## Computed density of states near the Fermi level, net spin moment per atom and work function for films that contain arsenic

The following table summarizes the density of states near the Fermi level, net spin moment per atom and work function of 9 films that contain arsenic, as calculated with VASP at the PBE level.

\begin{tabular}{lrrrrr}
\hline
crystal & crystal structure & film & DOS within 0.2 eV of the Fermi level (states/eV per atom) & net moment per atom (μB) & work function (eV) \\
\hline
MnCoAs2(100) & Pmn2\_1 & 5.2 Å & 0.66 & 0.867 & 4.5 \\
HfCo2Ni2As2(001) & – & 8 Å, Co at the surface & 1.04 & 0.395 & 4.6 \\
CaCo2As2(100) & I4/mmm & 6.0 Å & 0.82 & 0.000 & 4.1 \\
Cr2SbAs(010) & – & 7 Å, Sb at the surface & 0.69 & 1.395 & 4.8 \\
NbMnAs2(10-10) & P-3m1 & 6.2 Å & 0.58 & 0.891 & 4.8 \\
CoRhAs(010) & Pnma & 7.6 Å & 1.04 & 0.245 & 4.8 \\
Mn2AlAs(100) & P2\_1 & 4.7 Å & 0.58 & 1.487 & 4.3 \\
Fe3Sb4As2(010) & – & 10 Å, As at the surface & 0.79 & 0.491 & 4.8 \\
Mn4Al2SbAs(100) & – & 10 Å, As at the surface & 0.66 & 1.306 & 4.2 \\
\hline
\end{tabular}

On the whole, crystals with a larger net spin moment per atom are found to have a lower density of states near the Fermi level. An exception is found for Cr2SbAs(010) and NbMnAs2(10-10). The net spin moment per atom of Cr2SbAs(010) is larger (1.395 μB against 0.891 μB), yet its density of states near the Fermi level is higher (0.69 states/eV per atom against 0.58 states/eV per atom). Of all entries, Mn2AlAs(100) shows the largest net spin moment per atom (1.487 μB) and CaCo2As2(100) the smallest (0.000 μB). For the 4 crystals that contain cobalt, the net spin moment per atom averages 0.377 μB, against 1.114 μB for all other entries.